For this exercise we computed the mean nearest-neighbour distance and surface energy of 11 films that contain nickel with MACE-MPA-0, using MACE, and collected the results in the following table.

| crystal | crystal structure | film | mean nearest-neighbour distance (Å) | surface energy (J/m²) |
|---|---|---|---|---|
| NiB(001) | Cmcm | 5.9 Å | 1.94 | 2.72 |
| Fe3NiB2(110) | Fmm2 | 5.4 Å | 2.07 | 2.65 |
| La2NiS4(100) | I4/mmm | 4.7 Å | 2.53 | 0.36 |
| ZrNi(010) | Cmcm | 14.8 Å | 2.65 | 1.45 |
| FeNi(110) | P4/mmm | 8.7 Å | 2.48 | 2.58 |
| NiCu3(010) | C2/m | 5.0 Å | 2.45 | 1.71 |
| Fe3Ni2(0001) | R-3m | 12.3 Å | 2.40 | 2.58 |
| NiPd(11-20) | R-3m | 5.4 Å | 2.49 | 1.67 |
| NiCu(11-20) | R-3m | 8.7 Å | 2.45 | 2.09 |
| MnNi(110) | P4/mmm | 10.2 Å | 2.49 | 1.71 |
| Al4NiHg(11-20) | R-3m | 6.2 Å | 2.46 | 1.00 |

On the whole, the surface energy falls as the mean nearest-neighbour distance rises: where the mean nearest-neighbour distance is larger, the surface energy is usually lower. You can see an exception in FeNi(110) and NiCu3(010): FeNi(110) has the larger mean nearest-neighbour distance of the two, 2.48 Å compared with 2.45 Å, and still its surface energy (2.58 J/m²) is higher than that of NiCu3(010) (1.71 J/m²). In mean nearest-neighbour distance, NiCu(11-20) and Al4NiHg(11-20) hardly differ (2.45 Å against 2.46 Å). In surface energy, however, they do: 2.09 J/m² for NiCu(11-20), 1.00 J/m² for Al4NiHg(11-20).